Crystals that contain iron compared by net spin moment per atom outside the frozen 4f shells and formation energy

Below are the net spin moment per atom outside the frozen 4f shells and formation energy of 6 crystals that contain iron. They come from PBE calculations in VASP.

| crystal | net moment per atom, without frozen 4f (μB) | formation energy (eV/atom) |
|---|---|---|
| Pr8MnFe3 (P6_3mc) | 0.00 | 0.294 |
| Nd2Fe15Si2 (R-3m) | 1.53 | -0.034 |
| Nd5Fe6Bi18 (F-43m) | 0.46 | -0.075 |
| PrDy2GaFe3 (Cmcm) | 0.00 | -0.116 |
| Tb12Cd3Fe2 (I4/mmm) | 0.07 | -0.119 |
| HoMn4Al6Fe2 (Immm) | 0.74 | -0.288 |

The formation energy is highest for Pr8MnFe3, at 0.294 eV/atom, and lowest for HoMn4Al6Fe2, at -0.288 eV/atom. We find no clear link between formation energy and net spin moment per atom outside the frozen 4f shells in these crystals.